Here we have 17 films that contain tin. Their electron affinity and ionisation energy were computed with HSE06@PBE, using GPAW 26.7.0. Before these calculations, the crystal structures were relaxed with a different method, PBEsol.

```
crystal           crystal structure                     film  electron affinity (eV)  ionisation energy (eV)
BaSnS2(010)                  P2_1/c                   12.0 Å                     1.7                     4.1
GeSnTe2(010)                     Cm                    8.6 Å                     3.8                     4.6
Ge4SnTe3Se2(010)                 Cm                    4.1 Å                     3.7                     4.8
Ge4SnTe5(010)                    Cm                    6.3 Å                     4.1                     4.8
Ge2SnTe2Se(010)                  Cm                    8.3 Å                     3.9                     4.9
SiGe2Sn(110)                  I-42d          8.2 Å, H-capped                     3.2                     4.9
Ba2SnO4(001)                 I4/mmm                   13.3 Å                     1.1                     5.0
ZnSnP2(110)                   I-42d                    7.9 Å                     4.3                     5.6
BeSnP2(110)                   I-42d                    5.7 Å                     5.1                     5.7
MgZn2SnO4(010)                    –  11 Å, Sn at the surface                     3.2                     6.1
Sn2SeS3(110)                   Imm2                    5.2 Å                     4.4                     6.3
HfSnS4(110)                    Imma                   10.3 Å                     4.9                     6.8
SnS2(110)                     I-42d                   12.2 Å                     4.7                     7.2
Li2SnO3(100)                 Cmc2_1                   10.1 Å                     3.5                     7.5
MgCdSnO4(010)                     –  10 Å, Mg at the surface                     5.0                     7.8
HfSnO4(100)                    Cmmm                   10.2 Å                     5.7                     8.5
SnO2(100)                    rutile                   11.9 Å                     6.4                     9.4
```

There is a clear tendency in the table for a larger electron affinity to come with a higher ionisation energy. The tendency does not hold for Ge4SnTe5(010) and MgZn2SnO4(010). The electron affinity is 4.1 eV for Ge4SnTe5(010) and 3.2 eV for MgZn2SnO4(010), while the ionisation energy is 4.8 eV and 6.1 eV respectively, so the ionisation energy of Ge4SnTe5(010) is lower. The ionisation energy runs from 4.1 eV for BaSnS2(010) up to 9.4 eV for SnO2(100).